Crystals of space group P4/mmm that contain ruthenium: density of states near the Fermi level and c-axis phonon-limited resistivity at 300 K

The table lists density of states near the Fermi level and c-axis phonon-limited resistivity at 300 K for 10 crystals of space group P4/mmm that contain ruthenium, calculated with r2SCAN in the unnamed code.

| crystal | DOS within 0.2 eV of the Fermi level (states/eV per atom) | c-axis phonon-limited resistivity at 300 K (μΩ cm) |
|---|---|---|
| CuRu3 | 1.201 | 35 |
| Ti2AlRu | 0.874 | 77 |
| Ti5Ru3 | 0.678 | 74 |
| TiAlRu2 | 0.586 | 8 |
| Ti3Ru2W | 0.565 | 15 |
| Al3NiRu2 | 0.530 | 14 |
| Al2CoRu | 0.460 | 6 |
| Al2Ru | 0.337 | 13 |
| Al3Co2Ru | 0.327 | 6 |
| Al3AuRu2 | 0.208 | 8 |

Crystals with a higher c-axis phonon-limited resistivity at 300 K mostly have a higher density of states near the Fermi level as well. Al3NiRu2 and TiAlRu2 go against this. The c-axis phonon-limited resistivity at 300 K is 14 μΩ cm for Al3NiRu2 and 8 μΩ cm for TiAlRu2, while the density of states near the Fermi level is 0.530 states/eV per atom for Al3NiRu2 and 0.586 states/eV per atom for TiAlRu2, so Al3NiRu2 has the lower density of states near the Fermi level despite its higher c-axis phonon-limited resistivity at 300 K. Of the crystals in the table, 7 contain aluminium. Their mean density of states near the Fermi level is 0.475 states/eV per atom, and that of the others is 0.815 states/eV per atom.